This table brings together 7 crystals of space group I4_1/amd that contain nitrogen and their minimum optical phonon frequency, lattice parameter c and maximum zone-centre phonon frequency without LO shift. The numbers come from PBEsol calculations run in the unnamed code.

\begin{tabular}{lrrr}
\hline
crystal & min. optical phonon at Γ (cm⁻¹) & c (Å) & max. phonon at Γ, no LO shift (cm⁻¹) \\
\hline
Al2N & 159 & 7.61 & 666.9 \\
W2N & 108 & 7.90 & 653.1 \\
Ti2N & 221 & 8.77 & 652.9 \\
HfCuN2 & 86 & 10.21 & 641.3 \\
CaHfN2 & -181 & 9.45 & 551.8 \\
HfCdN2 & -50 & 9.92 & 514.6 \\
Sc2N & 202 & 9.46 & 481.2 \\
\hline
\end{tabular}

Of all the crystals in the table, HfCuN2 has the largest lattice parameter c at 10.21 Å, while Al2N has the smallest lattice parameter c at 7.61 Å. As a rule of thumb, the maximum zone-centre phonon frequency without LO shift tends to be lower where the lattice parameter c is larger. There are exceptions. Not all crystals follow this pattern. The lattice parameter c is larger for HfCuN2 (10.21 Å) than for Sc2N (9.46 Å), whereas the maximum zone-centre phonon frequency without LO shift of HfCuN2 (641.3 cm⁻¹) is higher than that of Sc2N (481.2 cm⁻¹). The 3 crystals that contain hafnium have a mean lattice parameter c of 9.86 Å. The others average 8.44 Å. A quick reminder about the phonon frequencies listed here: a negative entry marks an imaginary frequency, and that tells us the structure is not stable in this form.